## Crystals that contain magnesium, calculated density, effective hole mass, effective electron mass and mean nearest-neighbour distance

Listed: density, effective hole mass, effective electron mass and mean nearest-neighbour distance of 8 crystals that contain magnesium. All values were calculated with PBE in SIESTA 5.4.2. Densities from PBE are usually slightly too low, because the calculated volumes are slightly larger than measured.

```
crystal            density (g/cm³)  hole mass (mₑ)  electron mass (mₑ)  mean nearest-neighbour distance (Å)
LuMgAlO4 (I4mm)                6.1             1.2                 0.3                               1.8833
MgZn4O5 (R3m)                  4.9             0.6                 0.2                               2.0034
MgZnSnO3 (P3m1)                4.7             7.9                 0.3                               2.0841
MgCd2Se3 (P3m1)                4.7             0.3                 0.1                               2.6340
Mg3Zn5O8 (P3m1)                4.4             0.9                 0.3                               1.9998
SrMgO4 (P2_1/c)                3.9             2.7                 1.2                               1.7664
SrMgF4 (R-3m)                  3.8             3.4                 0.5                               2.2317
Mg2GaCuS4 (I-42m)              3.0             0.9                 0.2                               2.3743
```

Effective electron mass: maximum for SrMgO4 (1.2 mₑ), minimum for MgCd2Se3 (0.1 mₑ). A larger effective hole mass tends to go with a larger effective electron mass, though not in every case. An exception is MgZnSnO3: its effective hole mass is larger than that of SrMgO4 (7.9 mₑ against 2.7 mₑ), yet its effective electron mass is smaller (0.3 mₑ against 1.2 mₑ).